Table of volume per atom, bulk modulus and longitudinal speed of sound for crystals of 5 elements

This table holds calculated values for 9 crystals of 5 elements. It gives their volume per atom, bulk modulus and longitudinal speed of sound. MACE-MPA-0 in MACE 0.3.16 was used. The column for mean atomic mass follows directly from each formula.

<table>
<tr><th>crystal</th><th>structure</th><th>volume per atom (Å³)</th><th>mean atomic mass (u)</th><th>bulk modulus (GPa)</th><th>longitudinal speed of sound (km/s)</th></tr>
<tr><td>Hf3Si2Ge2SnO16</td><td>Pmm2</td><td>10.671</td><td>46</td><td>213</td><td>7.092</td></tr>
<tr><td>NaGaSiGeO6</td><td>C2</td><td>11.472</td><td>29</td><td>101</td><td>6.424</td></tr>
<tr><td>Mg2Zn2SiGeS8</td><td>C2/m</td><td>19.457</td><td>38</td><td>73</td><td>5.645</td></tr>
<tr><td>V2FeCoNi6Pd6</td><td>I-42m</td><td>13.055</td><td>75</td><td>194</td><td>5.639</td></tr>
<tr><td>NiPdIr2Si3Ge</td><td>Pm</td><td>14.389</td><td>88</td><td>173</td><td>5.146</td></tr>
<tr><td>Ga2B2SbAsN2</td><td>Pm</td><td>14.280</td><td>48</td><td>84</td><td>4.894</td></tr>
<tr><td>ScAlGa2In4O12</td><td>P1</td><td>12.633</td><td>43</td><td>72</td><td>4.361</td></tr>
<tr><td>Zn2Cu4GeSnSe8</td><td>C2</td><td>23.295</td><td>76</td><td>56</td><td>3.987</td></tr>
<tr><td>ZrHfSiGeSe8</td><td>I-4</td><td>22.981</td><td>84</td><td>61</td><td>3.701</td></tr>
</table>

Crystals with a higher longitudinal speed of sound mostly have a higher bulk modulus. The tendency does not hold for NaGaSiGeO6 and V2FeCoNi6Pd6. The longitudinal speed of sound of NaGaSiGeO6 is higher (6.424 km/s, against 5.639 km/s for V2FeCoNi6Pd6). Its bulk modulus is lower (101 GPa, against 194 GPa). For Mg2Zn2SiGeS8, the longitudinal speed of sound is 5.645 km/s and the bulk modulus is 73 GPa. For V2FeCoNi6Pd6, they are 5.639 km/s and 194 GPa. So the longitudinal speed of sound matches closely, but the bulk modulus clearly differs.